# Table of band gap and ionisation energy for sheets that contain phosphorus

The table below gives the band gap and ionisation energy of 9 sheets that contain phosphorus, calculated with r2SCAN+rVV10 in VASP.

```
crystal                  form  band gap (eV)  ionisation energy (eV)
SnPHO3               2 layers           3.98                     6.2
MgSnP2S6             2 layers           1.98                     5.8
AgBiP2Se6            2 layers           1.77                     5.7
SnPS3                3 layers           1.75                     5.9
CrPS4                2 layers           1.34                     6.1
PbPTe3           single layer           1.34                     5.4
MnPS3            single layer           0.87                     5.7
BP         parallel, B over B           0.54                     5.0
VCrP2Se8         single layer           0.27                     5.4
```

As a rule, the crystals with a higher ionisation energy also have a larger band gap, though the rule is not strict. CrPS4 and AgBiP2Se6 run against this: CrPS4 has the higher ionisation energy (6.1 eV against 5.7 eV), yet its band gap is smaller (1.34 eV against 1.77 eV). The largest band gap in the table belongs to SnPHO3, at 3.98 eV, and the smallest to VCrP2Se8, at 0.27 eV. Averaged over the 3 crystals that contain tin, the band gap is 2.57 eV, compared with 1.02 eV for the remaining ones.